Crystals of space group Pmm2: minimum optical phonon frequency, band gap and formation energy

This table holds calculated minimum optical phonon frequency, band gap and formation energy for 11 crystals of space group Pmm2. The calculations used PBE as implemented in the unnamed code.

| crystal | min. optical phonon at Γ (cm⁻¹) | band gap (eV) | formation energy (eV/atom) |
|---|---|---|---|
| LiZrNbCu | 54 | 0.00 | 0.186 |
| BaPd2BiSb | -29 | 0.00 | -0.716 |
| SrHgPBr | 35 | 0.88 | -0.899 |
| Ag5PdSn2 | 47 | 0.00 | -0.102 |
| Co5Rh | 72 | 0.00 | 0.030 |
| Ba2TiSnO6 | -228 | 1.81 | -2.633 |
| ZrTiPb2O6 | 46 | 2.40 | -2.381 |
| In2CuAg4Au | 53 | 0.00 | -0.041 |
| ZnAg6Si | 51 | 0.00 | 0.061 |
| TaNb3P4 | 78 | 0.00 | -1.018 |
| Sr2TiSnO6 | -157 | 2.37 | -2.639 |

Range of the minimum optical phonon frequency: from -228 cm⁻¹ for Ba2TiSnO6 to 78 cm⁻¹ for TaNb3P4. A higher minimum optical phonon frequency mostly goes with a smaller band gap in this table. ZrTiPb2O6 has a higher minimum optical phonon frequency than BaPd2BiSb (46 cm⁻¹ against -29 cm⁻¹). Its band gap is nevertheless larger: 2.40 eV against 0.00 eV. Averaged over the 3 crystals that contain oxygen, the minimum optical phonon frequency is -113 cm⁻¹. Averaged over the others, it is 45 cm⁻¹. PBE usually gives band gaps below the measured values. Phonon table: negative values mark imaginary frequencies. Any imaginary frequency indicates that the structure is not stable in this arrangement.